The table below lists the gap between filled and empty levels and maximum atomic spin moment of 10 nitrogen vacancies, which I calculated with r2SCAN in VASP 6.6.1. Before these calculations I had relaxed all crystal structures with PBEsol.

```
crystal	crystal structure	defect	gap between filled and empty levels (eV)	max. spin moment of an atom (μB)
AlBN2	P3m1	N vacancy (next to 1 B), −1% biaxial strain in the (0001) plane, cell of 35 atoms	1.303	0.285
HfSi5N8	I-4	N vacancy (next to 3 Si), cell of 27 atoms	0.733	0.197
Si2N2O	Cmc2_1	N vacancy, cell of 29 atoms	1.321	0.181
ScAl2GaN4	Pm	N vacancy (next to 1 Al, 1 Ga and 2 Sc), +3% biaxial strain in the (010) plane, cell of 31 atoms	0.685	0.153
MgSiN2	I-42d	N vacancy, cell of 31 atoms	0.549	0.135
Sc2Al3GaN6	Cm	N vacancy (next to 1 Al, 1 Ga and 2 Sc), cell of 35 atoms	0.505	0.132
Al2Ga3N5	Cm	N vacancy (site 3 of 5), cell of 29 atoms	0.000	0.109
Si3Ge3N8	P-6	N vacancy (next to 3 Si), cell of 27 atoms	0.000	0.106
Zr3Si3N8	R3	N vacancy (next to 3 Si), cell of 27 atoms	0.000	0.084
YInN2	R-3m	N vacancy, cell of 27 atoms	0.000	0.078
```

Sorting by maximum atomic spin moment roughly sorts by gap between filled and empty levels too, since larger maximum atomic spin moments tend to come with larger gaps between filled and empty levels. The N vacancy in AlBN2 and the N vacancy in Si2N2O go against this. The N vacancy in AlBN2 has the larger maximum atomic spin moment of the two, 0.285 μB compared with 0.181 μB, but its gap between filled and empty levels, 1.303 eV, is smaller than the 1.321 eV of the N vacancy in Si2N2O.